Below you will find 13 films that contain titanium, together with their work function and density of states near the Fermi level. These numbers were calculated using SIESTA 5.4.2 and LDA. These calculations start from crystal structures that had been relaxed with another method, namely PBE.

| crystal | crystal structure | film | work function (eV) | DOS within 0.2 eV of the Fermi level (states/eV per atom) |
|---|---|---|---|---|
| TiVO4(100) | I-4m2 | 7.5 Å | 5.0 | 0.46 |
| HfTiSi4(010) | Amm2 | 3.6 Å | 4.6 | 0.94 |
| TiVSi4(010) | P2_1/m | 7.1 Å | 4.5 | 0.55 |
| TiFe2Mo(110) | P4/mmm | 6.3 Å | 4.4 | 0.94 |
| Ti2SiGe(010) | C2/m | 7.3 Å | 4.1 | 0.88 |
| HfTiGe2(010) | Amm2 | 5.8 Å | 4.1 | 0.82 |
| TiVWN3(010) | Amm2 | 8.5 Å | 4.1 | 0.54 |
| TiSiGe(100) | Fdd2 | 3.7 Å | 4.1 | 0.63 |
| Ti2CN(110) | P4/mmm | 8.6 Å | 3.8 | 0.27 |
| TiWSi2(010) | P-6m2 | 5.9 Å | 3.8 | 0.92 |
| ZrTiSi2(100) | Pmn2_1 | 7.5 Å | 3.7 | 0.61 |
| TiWN(11-20) | P3m1 | 7.5 Å | 3.4 | 0.68 |
| Ti2NCl(11-20) | P-6m2 | 7.5 Å | 3.3 | 0.80 |

For these crystals, the density of states near the Fermi level and the work function do not appear to be related in any clear way.